# Results for crystals with the half-Heusler structure: band gap and mean nearest-neighbour distance

Here you'll find 7 crystals with the half-Heusler structure. For each, the band gap and mean nearest-neighbour distance were calculated with AM05 in SIESTA.

```
crystal	band gap (eV)	mean nearest-neighbour distance (Å)
NiPtSi	0.00	2.40
TiNiGe	0.69	2.42
LiPtSi	0.00	2.47
NaBeAs	1.71	2.50
TiPtSi	0.89	2.53
TiNiSb	0.00	2.55
ScNiSb	0.34	2.61
```

The mean nearest-neighbour distance ranges from 2.40 Å for NiPtSi up to 2.61 Å for ScNiSb. Sorting by band gap doesn't bring the mean nearest-neighbour distance into any clear order here. Band gaps calculated with AM05 are usually smaller than measured ones.